Crystals that contain iron: computed volume per atom and density

Collected here are the volume per atom and density of 12 crystals that contain iron, as obtained from PET-MAD-S 1.6 calculations in UPET. Derived from the formula alone, the mean atomic mass is not a calculated result.

| crystal | structure | mean atomic mass (u) | volume per atom (Å³) | density (g/cm³) |
|---|---|---|---|---|
| TaFeP | Pnma | 89.3 | 12.48 | 11.87 |
| HfFeGe | P-62m | 102.3 | 14.94 | 11.38 |
| Zr2Fe4SnC | P4/mmm | 67.1 | 13.09 | 8.51 |
| CaFe2As2 | I4/mmm | 60.3 | 16.27 | 6.16 |
| Ti2FeRuO6 | R3 | 34.9 | 9.81 | 5.90 |
| FeAsCl | Pmn2_1 | 55.4 | 16.47 | 5.59 |
| FeNiP2Br2 | Pm | 56.0 | 17.26 | 5.39 |
| CaFe2P2 | I4/mmm | 42.7 | 14.34 | 4.95 |
| FeNi2S4 | spinel | 43.1 | 14.47 | 4.94 |
| NaFeAs | P4/nmm | 51.3 | 17.28 | 4.92 |
| FeB4 | Pnnm | 19.8 | 7.08 | 4.65 |
| NaLiFe2P2 | P4mm | 33.9 | 15.08 | 3.73 |

Judging from these values, mean atomic mass and volume per atom are not related in any evident manner. Among these crystals, the largest volume per atom belongs to NaFeAs (17.28 Å³) and the smallest volume per atom to FeB4 (7.08 Å³).